The Young's modulus, transverse speed of sound and effective electron mass shown below were computed for 12 crystals of three elements using PBE in Quantum ESPRESSO.

| crystal | Young's modulus (GPa) | transverse speed of sound (km/s) | electron mass (mₑ) |
|---|---|---|---|
| Tl2SiF6 (Fm-3m) | 13.27 | 0.925 | 0.578 |
| Cs3KBr4 (Im-3m) | 17.00 | 1.308 | 0.371 |
| Na4Br3F (Pm-3m) | 31.78 | 2.078 | 0.372 |
| BaSeS (Cc) | 32.60 | 1.691 | 0.315 |
| CaPbO2 (Pmma) | 53.94 | 1.736 | 0.260 |
| NaLi3H4 (Pm-3m) | 71.52 | 5.608 | 0.385 |
| Al2AsP (Pm) | 109.01 | 3.807 | 0.320 |
| In2CdO4 (spinel) | 119.13 | 2.572 | 0.155 |
| ZrPtGe (half-Heusler) | 157.96 | 2.446 | 1.122 |
| Al2B3As5 (C2) | 172.32 | 4.032 | 0.360 |
| Al4N3F3 (C2) | 211.02 | 4.969 | 0.344 |
| Al5GaN6 (R3) | 291.84 | 5.644 | 0.278 |

Crystals with a higher Young's modulus tend to have a higher transverse speed of sound as well. Not every pair follows this pattern. Although ZrPtGe has a higher Young's modulus than NaLi3H4, 157.96 GPa versus 71.52 GPa, its transverse speed of sound of 2.446 km/s is lower than that of NaLi3H4, which is 5.608 km/s. At one end of the range stands Al5GaN6, with a Young's modulus of 291.84 GPa, and at the other Tl2SiF6, with 13.27 GPa. Averaged over the 4 crystals that contain aluminium, the Young's modulus is 196.05 GPa, while the remaining crystals average 62.15 GPa.